For 8 crystals of space group Pmmm that contain phosphorus, I give the density of states near the Fermi level and formation energy below. These are calculated values, obtained with PBEsol as implemented in GPAW 26.7.0. The mean atomic mass is not a calculated result. It follows directly from the formula.

| crystal | DOS within 0.2 eV of the Fermi level (states/eV per atom) | formation energy (eV/atom) | mean atomic mass (u) |
|---|---|---|---|
| TaNb3P4 | 0.692 | -0.6541 | 73 |
| Y2PICl2 | 0.236 | -1.6015 | 68 |
| LiYAgP2 | 0.390 | -0.7474 | 53 |
| CaZn2BiP | 0.199 | -0.3674 | 82 |
| Y2PCl2F | 0.210 | -2.0677 | 50 |
| CsKCa2P2 | 0.312 | -0.5669 | 52 |
| Y2PBrCl2 | 0.259 | -1.7423 | 60 |
| CaZn2SbP | 0.195 | -0.3843 | 65 |

For density of states near the Fermi level, the range runs from 0.195 states/eV per atom for CaZn2SbP up to 0.692 states/eV per atom for TaNb3P4. The density of states near the Fermi level does not follow the formation energy in any clear way here.